### Calculated net spin moments per atom for crystals of four elements

We calculate the net spin moments per atom of 11 crystals of four elements with WC, running GPAW 26.7.0, and collect the results in this table. The crystal structures come from an earlier relaxation with PBE. We derive the mean atomic mass from the chemical formula, not from the calculations.

```
crystal	structure	net moment per atom (μB)	mean atomic mass (u)
LiMoP2O8	P2_1/c	0.083	24.4
LiMnFeO4	Imma	0.808	26.0
LiFeAsO4	Pnma	0.573	28.8
Sc3GaCu2O8	R-3m	0.132	32.8
VMn2BiO7	Cm	0.727	43.8
NbFeSn2O6	Pmm2	0.499	48.2
AlInFe2Cu2	P-6m2	0.743	63.4
NbFePb2O6	Pmm2	0.499	65.9
ScCrAu2O4	P-3m1	0.375	69.4
RbLaMn4As4	C2/m	0.000	74.4
FeCoCuPb	F-43m	1.007	96.4
```

FeCoCuPb has the largest net spin moment per atom in the table, at 1.007 μB, and RbLaMn4As4 has the smallest, at 0.000 μB. The mean atomic mass varies without any clear dependence on the net spin moment per atom.